The table below lists density of states near the Fermi level and defect formation energy for 6 beryllium vacancies. These are calculated values, obtained with r2SCAN using VASP.

\begin{tabular}{lrrrr}
\hline
crystal & crystal structure & defect & DOS within 0.4 eV of the Fermi level (states/eV per atom) & defect formation energy (eV) \\
\hline
TiBe12 & I4/mmm & Be vacancy (14-fold site), cell of 51 atoms & 0.212 & 1.7 \\
ZrBe5 & P6/mmm & Be vacancy (8-fold site), cell of 53 atoms & 0.266 & 2.4 \\
ZrHfBe10 & P6/mmm & Be vacancy (site 3 of 3), cell of 35 atoms & 0.273 & 2.7 \\
ScBe5 & P6/mmm & Be vacancy (6-fold site), cell of 35 atoms & 0.288 & 1.4 \\
Be2AlGaIr4 & R-3m & Be vacancy, cell of 31 atoms & 0.401 & 2.8 \\
HfBe2 & P6/mmm & Be vacancy, cell of 35 atoms & 0.488 & 1.5 \\
\hline
\end{tabular}

At the top end of the defect formation energy column sits the Be vacancy in Be2AlGaIr4 with 2.8 eV. At the bottom end sits the Be vacancy in ScBe5 with 1.4 eV. For these crystals, knowing the defect formation energy does not help much in guessing the density of states near the Fermi level. The defect energies are for neutral defects, with atoms exchanged with the pure elements.